Crystals of space group R3m that contain sulfur, effective hole mass, band gap and volume per atom

For 19 crystals of space group R3m that contain sulfur I calculated the effective hole mass, band gap and volume per atom with PBEsol, running the calculations in VASP 6.6.1. The table lists the results.

```
crystal      hole mass (mₑ)  band gap (eV)  volume per atom (Å³)
CsKSI3Br3             0.833           0.66                 35.20
Cd2Pb2TeS3            0.332           0.70                 31.81
BePb3SeS3             0.576           0.41                 27.45
Na2Cd3Se3S            0.322           0.96                 26.85
Tl3SbS3               0.350           1.14                 26.70
Mg4Cd3Se3S4           0.436           1.20                 24.96
MgCd3S4               0.372           1.34                 24.23
ZnHgS2                0.146           0.35                 22.21
MgMnS2                0.470           0.46                 21.81
Zn5Se4S               0.250           1.27                 21.76
Zn3Cd2S5              0.405           1.35                 21.37
Mg3Zn4HgS8            0.465           1.75                 21.15
Zn3Be2TeS4            0.358           1.38                 18.78
Zn2Be3Cd2S7           0.707           1.73                 18.43
Zn3BeS4               0.419           2.54                 17.98
Be3CdSe2S2            0.474           1.00                 17.89
Zn2BeS3               0.494           2.78                 17.54
ZnBeS2                0.466           2.69                 16.68
CuCSN                 0.642           2.11                 16.64
```

I see a tendency for crystals with a larger volume per atom to have a smaller band gap, with some exceptions. Compare Zn3Cd2S5 with Be3CdSe2S2. With 21.37 Å³ against 17.89 Å³, Zn3Cd2S5 has a larger volume per atom, yet its band gap of 1.35 eV is larger than the 1.00 eV of Be3CdSe2S2. I find the largest volume per atom for CsKSI3Br3 (35.20 Å³) and the smallest volume per atom for CuCSN (16.64 Å³).